The table lists volume per atom and density for 6 crystals of space group I4mm that contain sulfur, all calculated with PET-OMAD-S in UPET.

| crystal | volume per atom (Å³) | density (g/cm³) |
|---|---|---|
| Na4Ag4TeSe2S | 21.7 | 5.373 |
| Cd4PbSe2S3 | 22.1 | 6.830 |
| HgSnPbS3 | 23.3 | 7.381 |
| Ba3Zr2Te3S4 | 30.8 | 4.968 |
| TaNbS5 | 33.5 | 3.075 |
| HfWS5 | 33.9 | 3.660 |

As a rule, a larger volume per atom goes with a lower density in this table. Against the trend, the density of HgSnPbS3 (7.381 g/cm³) is higher than that of Na4Ag4TeSe2S (5.373 g/cm³), even though the volume per atom of HgSnPbS3 is larger, 23.3 Å³ against 21.7 Å³. Density equals mean atomic mass divided by volume per atom. HgSnPbS3 has the larger volume per atom, but its atoms average 103.8 u against 70.1 u for Na4Ag4TeSe2S, which makes HgSnPbS3 the denser of the two. At the top of the range, HfWS5 reaches a volume per atom of 33.9 Å³. At the bottom stands Na4Ag4TeSe2S with 21.7 Å³.